Band gaps of crystals that contain lutetium

For 9 crystals that contain lutetium, the table gives the band gaps as obtained from PW91 calculations carried out with SIESTA 5.4.2. Before these calculations, the structures were relaxed with a different method, PBE. No calculation enters the mean atomic mass. It follows from the formula of each crystal.

```
crystal	structure	band gap (eV)	mean atomic mass (u)
LaLuAl2O6	I-42m	3.85	46.38
LaLuAl2O6	P-3m1	3.21	46.38
Lu2Si2O7	C2/m	4.78	47.10
BaCaLuAsO6	F-43m	2.88	52.33
LaLu2YO6	Pm	3.52	67.38
LuInO3	I4/mcm	1.65	67.56
LuBiO3	I4/mcm	0.00	86.39
LuNi2	cubic Laves	0.00	97.45
LuInCu2	Heusler	0.00	104.22
```

Crystals with a higher mean atomic mass tend to have a smaller band gap, although the trend is not without exceptions. An exception is found in Lu2Si2O7 and LaLuAl2O6 (P-3m1), where the crystal with the higher mean atomic mass, Lu2Si2O7 (47.10 u against 46.38 u), has the larger band gap, 4.78 eV against 3.21 eV. The band gaps from PW91 are, as a rule, smaller than measured band gaps.